Comparing crystals that contain nitrogen by maximum zone-centre phonon frequency without LO shift and band gap

The table below lists the maximum zone-centre phonon frequency without LO shift and band gap of 19 crystals that contain nitrogen, all calculated with AM05 in SIESTA 5.4.2.

| crystal | structure | max. phonon at Γ, no LO shift (cm⁻¹) | band gap (eV) |
|---|---|---|---|
| La3InN | Pm-3m | 313.47 | 0.0 |
| ZnSnN2 | R3m | 620.84 | 0.0 |
| LaLuN2 | P4/mmm | 433.05 | 0.0 |
| Sc3InN | Pm-3m | 484.78 | 0.0 |
| AlIn2SbN2 | Imm2 | 668.57 | 0.0 |
| GaCd3N | Pm-3m | 377.57 | 0.0 |
| TiNbMo2N4 | Pmmm | 605.03 | 0.0 |
| SrZrN2 | R-3m | 584.35 | 0.2 |
| Cu3N | ReO3 type | 676.50 | 0.2 |
| Sc2AlN3 | P-3m1 | 701.75 | 0.3 |
| YAlN2 | R-3m | 617.00 | 0.6 |
| YSc2InN4 | I4/mmm | 542.75 | 0.6 |
| ScAlN2 | P4/mmm | 635.33 | 0.6 |
| InBN2 | P3m1 | 1137.19 | 0.8 |
| TiHgN2 | P3m1 | 824.26 | 1.3 |
| MgSiN2 | R3m | 1045.21 | 1.4 |
| ScInN2 | R-3m | 573.08 | 1.8 |
| ScBN2 | P3m1 | 1070.04 | 2.0 |
| BN | zinc blende | 1081.38 | 4.4 |

Looking down the column, InBN2 has the highest maximum zone-centre phonon frequency without LO shift in the table (1137.19 cm⁻¹), while La3InN has the lowest (313.47 cm⁻¹). One trend stands out: when the band gap is larger, the maximum zone-centre phonon frequency without LO shift is in most cases higher too.

Looking closely, YSc2InN4 and AlIn2SbN2 do not fit the pattern. The band gap is 0.6 eV for YSc2InN4 and 0.0 eV for AlIn2SbN2, while the maximum zone-centre phonon frequency without LO shift is 542.75 cm⁻¹ for YSc2InN4 and 668.57 cm⁻¹ for AlIn2SbN2, so the maximum zone-centre phonon frequency without LO shift of YSc2InN4 is lower. For a further exception, take ScInN2 and Cu3N. You would expect ScInN2, with the larger band gap of 1.8 eV against 0.2 eV, to follow the trend. Its maximum zone-centre phonon frequency without LO shift, however, is lower: 573.08 cm⁻¹ for ScInN2 compared with 676.50 cm⁻¹ for Cu3N. On average, the maximum zone-centre phonon frequency without LO shift is 1096.20 cm⁻¹ for the 3 crystals that contain boron and 606.47 cm⁻¹ for the remaining ones.